A table of minimum direct gaps for crystals of four elements

We calculated the minimum direct gaps for 10 crystals of four elements and collected the results in the table below. The method was PBE, and the program was GPAW 26.7.0. We did not relax the structures in this step. They had already been relaxed with PBEsol. The mean atomic mass in the table was not a result of the calculations. It followed directly from the chemical formula.

```
crystal    structure  mean atomic mass (u)  minimum direct gap (eV)
Cs2YAgBr6     P4/mmm                 94.20                      2.1
RbY2CuS4        Cmcm                 56.88                      1.1
SrLi2SiO4     P3_121                 24.20                      5.1
BaCaSn2O6     P4/mmm                 51.08                      2.1
Y2MoGeS8       I-4m2                 50.24                      0.8
Na2ZnSiO4     C222_1                 25.43                      3.4
Hf2SnPbO6     P4/mmm                 77.89                      2.1
AlGaAg2S4        I-4                 55.09                      1.5
LuNbSi2O8      I-4m2                 37.67                      3.0
Cd2SiGeO6         R3                 42.15                      2.2
```

- The largest minimum direct gap in the table belonged to SrLi2SiO4, with 5.1 eV, and the smallest to Y2MoGeS8, with 0.8 eV.
- As a rule, a higher mean atomic mass went along with a smaller minimum direct gap in this table. The rule was a tendency, and it had exceptions.
- The trend breaks for Cs2YAgBr6 and Y2MoGeS8. Although the mean atomic mass of Cs2YAgBr6 is higher (94.20 u, compared with 50.24 u for Y2MoGeS8), the minimum direct gap of Cs2YAgBr6 is larger (2.1 eV, compared with 0.8 eV).